Worked example: formation energy, bulk modulus and maximum zone-centre phonon frequency without LO shift of crystals of three elements

The table below lists the formation energy, bulk modulus and maximum zone-centre phonon frequency without LO shift of 9 crystals of three elements, all calculated with SevenNet-l3i5 in SevenNet.

```json
[
  {"crystal": "Na2ZnTe2 (P2_1/c)", "formation energy (eV/atom)": -0.756, "bulk modulus (GPa)": 20, "max. phonon at Γ, no LO shift (cm⁻¹)": 182.0},
  {"crystal": "Cd3SnS4 (Cmmm)", "formation energy (eV/atom)": -0.475, "bulk modulus (GPa)": 66, "max. phonon at Γ, no LO shift (cm⁻¹)": 252.5},
  {"crystal": "LuYF6 (P2/m)", "formation energy (eV/atom)": -4.143, "bulk modulus (GPa)": 90, "max. phonon at Γ, no LO shift (cm⁻¹)": 460.3},
  {"crystal": "Zr6BiSb (P-6m2)", "formation energy (eV/atom)": -0.296, "bulk modulus (GPa)": 104, "max. phonon at Γ, no LO shift (cm⁻¹)": 157.6},
  {"crystal": "CoPt3Ge4 (Pm)", "formation energy (eV/atom)": -0.415, "bulk modulus (GPa)": 141, "max. phonon at Γ, no LO shift (cm⁻¹)": 244.1},
  {"crystal": "InB2N3 (Cmc2_1)", "formation energy (eV/atom)": -0.334, "bulk modulus (GPa)": 234, "max. phonon at Γ, no LO shift (cm⁻¹)": 999.8},
  {"crystal": "Hf4CN3 (Pmmm)", "formation energy (eV/atom)": -1.626, "bulk modulus (GPa)": 245, "max. phonon at Γ, no LO shift (cm⁻¹)": 606.3},
  {"crystal": "MnCoB2 (P2_1/m)", "formation energy (eV/atom)": -0.427, "bulk modulus (GPa)": 265, "max. phonon at Γ, no LO shift (cm⁻¹)": 778.9},
  {"crystal": "NbRhIr2 (P4/mmm)", "formation energy (eV/atom)": -0.552, "bulk modulus (GPa)": 288, "max. phonon at Γ, no LO shift (cm⁻¹)": 191.6}
]
```

No crystal in the table exceeds Zr6BiSb in formation energy (-0.296 eV/atom), and none falls below LuYF6 (-4.143 eV/atom). In this table the formation energy and the bulk modulus show no clear relation to each other.